We calculated the outward shift of the neighbours, maximum shift of a host atom and defect formation energy of 14 zirconium vacancies with PET-OMat-S in UPET. The results are collected in the table.

```
crystal      crystal structure                                                               defect  mean outward shift of neighbours (Å)  max. shift of a host atom (Å)  defect formation energy (eV)
Zr2Sb                   I4/mmm                           Zr vacancy (8-fold site), cell of 29 atoms                                 -0.15                            0.3                          0.94
Zr4Co4BiSb3              P-43m                           Zr vacancy (site 1 of 2), cell of 23 atoms                                  0.04                            0.1                          3.77
ZrAl2                 P6_3/mmc                                         Zr vacancy, cell of 35 atoms                                  0.01                            0.1                          1.39
Zr3AlN                    Cmcm                          Zr vacancy (15-fold site), cell of 29 atoms                                  0.12                            0.1                          3.31
ZrHfN2                   P-6m2                                         Zr vacancy, cell of 47 atoms                                  0.08                            0.1                          3.76
Zr2TiPtSi4                  Pm                          Zr vacancy (14-fold site), cell of 31 atoms                                 -0.03                            0.4                          3.17
ZrCo2Si2                  Fmmm  Zr vacancy, −1% biaxial strain in the (110) plane, cell of 24 atoms                                  0.00                            0.1                          4.02
Zr3CN2                   P-3m1                           Zr vacancy (next to 6 N), cell of 23 atoms                                  0.12                            0.1                          3.65
ZrTiN2                    R-3m                                         Zr vacancy, cell of 31 atoms                                  0.06                            0.1                          2.85
ZrHf3C2N2               I4/mmm                                         Zr vacancy, cell of 31 atoms                                  0.08                            0.1                          4.38
ZrTiH2                    Pmmm                                         Zr vacancy, cell of 31 atoms                                 -0.15                            0.3                          2.25
ZrTaCu                    I4mm                                         Zr vacancy, cell of 26 atoms                                 -0.06                            0.2                          1.91
Zr3HfO8                     P1                           Zr vacancy (site 3 of 3), cell of 35 atoms                                  0.20                            0.6                         16.16
ZrHf3O8                  P-4m2                                         Zr vacancy, cell of 47 atoms                                  0.18                            0.2                         15.91
```

Among these crystals, the defect formation energy is highest for the Zr vacancy in Zr3HfO8, at 16.16 eV, and lowest for the Zr vacancy in Zr2Sb, at 0.94 eV. As a tendency, the defect formation energy is higher for the crystals with a larger outward shift of the neighbours. The Zr vacancy in Zr3AlN does not follow this tendency: its outward shift of the neighbours is larger than that of the Zr vacancy in ZrCo2Si2 (0.12 Å compared with 0.00 Å), yet its defect formation energy is lower (3.31 eV compared with 4.02 eV). Crystals that contain hafnium, 4 in this table, reach a mean defect formation energy of 10.05 eV. The remaining crystals have a mean of 2.73 eV. All defects are treated as neutral. Their energies are given for atoms exchanged with the pure elements.